Calculated density and band gap for crystals of space group F-43m

This page collects calculated values of density and band gap for 6 crystals of space group F-43m. All calculations were carried out in SIESTA with optB88-vdW.

| crystal | density (g/cm³) | band gap (eV) |
|---|---|---|
| AgAu2Pd | 14.6 | 0.00 |
| Mg4SiSnO8 | 4.1 | 2.87 |
| LiLu4InS8 | 5.3 | 0.54 |
| ZnAl4CdO8 | 4.7 | 3.19 |
| LiLu4AlS8 | 5.1 | 1.08 |
| LiLu4GaS8 | 5.3 | 0.28 |

In general, the band gap falls as the density rises, though not in every case. The trend does not hold for ZnAl4CdO8 and Mg4SiSnO8. Although the density of ZnAl4CdO8 is higher (4.7 g/cm³ compared with 4.1 g/cm³), its band gap of 3.19 eV is larger than the 2.87 eV of Mg4SiSnO8. The density is highest for AgAu2Pd and lowest for Mg4SiSnO8, with values of 14.6 g/cm³ and 4.1 g/cm³ respectively.